# Calculated lattice parameter a and maximum zone-centre phonon frequency without LO shift for crystals with the half-Heusler structure that contain platinum

Listed are 6 crystals with the half-Heusler structure that contain platinum. For each, lattice parameter a and maximum zone-centre phonon frequency without LO shift were calculated with MACE-MPA-0, using MACE.

| crystal | a (Å) | max. phonon at Γ, no LO shift (cm⁻¹) |
|---|---|---|
| TiPtSi | 5.9033 | 280 |
| TiCuPt | 5.8071 | 224 |
| ZrPtSi | 6.1210 | 277 |
| GaCuPt | 5.7787 | 209 |
| HfPtSi | 6.0876 | 274 |
| NiPtSi | 5.5331 | 241 |

The largest value of maximum zone-centre phonon frequency without LO shift belongs to TiPtSi (280 cm⁻¹), the smallest to GaCuPt (209 cm⁻¹). A higher maximum zone-centre phonon frequency without LO shift mostly goes with a larger lattice parameter a. One exception: maximum zone-centre phonon frequency without LO shift is 280 cm⁻¹ for TiPtSi and 277 cm⁻¹ for ZrPtSi, while lattice parameter a is 5.9033 Å for TiPtSi and 6.1210 Å for ZrPtSi, so the lattice parameter a of TiPtSi is smaller despite its higher maximum zone-centre phonon frequency without LO shift. In the series TiPtSi 280 cm⁻¹, ZrPtSi 277 cm⁻¹, HfPtSi 274 cm⁻¹, one element is replaced by the next heavier member of its group, and maximum zone-centre phonon frequency without LO shift falls at each step.